**Density and volume per atom of crystals that contain silicon**

Listed below are 14 crystals that contain silicon together with their density and volume per atom. These values were obtained from calculations with PET-OMAD-S+D3(BJ) performed in UPET. The column for the mean atomic mass was determined by the formula of each compound, not by the calculations.

```
crystal          density (g/cm³)  mean atomic mass (u)  volume per atom (Å³)
Si2PbC3 (P3m1)               6.6                    50                  12.5
SiPbCl6 (P312)               3.3                    56                  28.0
ZrSiTe (P4/nmm)              7.0                    82                  19.5
Si3N4 (P31c)                 3.2                    20                  10.4
Si7GeC8 (Pm)                 3.7                    23                  10.4
Zr3Si3N8 (P-6)               4.3                    34                  13.0
MgZn2Si3N6 (Cm)              4.3                    27                  10.4
HfSiO4 (I4_1/a)              7.9                    45                   9.5
SiO2 (P6_222)                2.4                    20                  13.7
Ge2SiN4 (Pm)                 4.7                    33                  11.6
HfSi7C8 (Pm)                 4.5                    29                  10.8
HfSiC2 (P3m1)                7.5                    58                  12.8
Ge2SiN4 (Cc)                 5.2                    33                  10.6
ZrSi3C4 (R3m)                4.0                    28                  11.5
```

A tendency was apparent for the density to be higher in crystals whose mean atomic mass was higher. This did not hold for SiPbCl6 and HfSi7C8. The mean atomic mass of SiPbCl6, 56 u, exceeded that of HfSi7C8, 29 u, but the density of SiPbCl6 was lower, at 3.3 g/cm³ against 4.5 g/cm³. Because the volume per atom of SiPbCl6 (28.0 Å³) exceeded that of HfSi7C8 (10.8 Å³), SiPbCl6 had the lower density in spite of its heavier atoms. The density was highest for HfSiO4, at 7.9 g/cm³, and lowest for SiO2, at 2.4 g/cm³.